Below are change in volume per atom and distance to the site's neighbours for 9 point defects in crystals that contain oxygen. They come from calculations with PET-OMat-S, carried out in UPET.

```
crystal    crystal structure                      defect  change in volume (%)  mean distance to neighbours (Å)
Rb3AuO2                 R-3c  Ag-doped, cell of 24 atoms                  −0.1                           2.0357
MgZnO2                    Cm                    12.5% Al                   0.0                           1.8186
MgZn2CdO4                 Pm                       25% N                   0.8                           2.0852
Y2Hf2O7                Fd-3m  In-doped, cell of 44 atoms                   1.0                           2.1686
Ta2O5                   Cmmm                    12.5% Zr                   1.5                           2.0934
Sc2AlGaO6                 R3  La-doped, cell of 40 atoms                   1.7                           2.4206
Ti2CO                   R-3m                    7.14% Hf                   1.8                           2.2086
CaZn3O4                  R3m                     6.25% F                   1.8                           2.2272
Ba2In2O5                Ima2   P-doped, cell of 36 atoms                   4.7                           2.4893
```

There is a tendency for distance to the site's neighbours and change in volume per atom to go up together, with some exceptions. La-doped Sc2AlGaO6 and Ti2CO with 7.14% Hf go against this tendency. La-doped Sc2AlGaO6 has the larger distance to the site's neighbours (2.4206 Å against 2.2086 Å), yet its change in volume per atom is smaller (1.7 % against 1.8 %).

The largest distance to the site's neighbours in the table belongs to P-doped Ba2In2O5 (2.4893 Å), the smallest to MgZnO2 with 12.5% Al (1.8186 Å). The mean distance to the site's neighbours is 2.0437 Å for the 3 crystals that contain zinc and 2.2360 Å for the rest.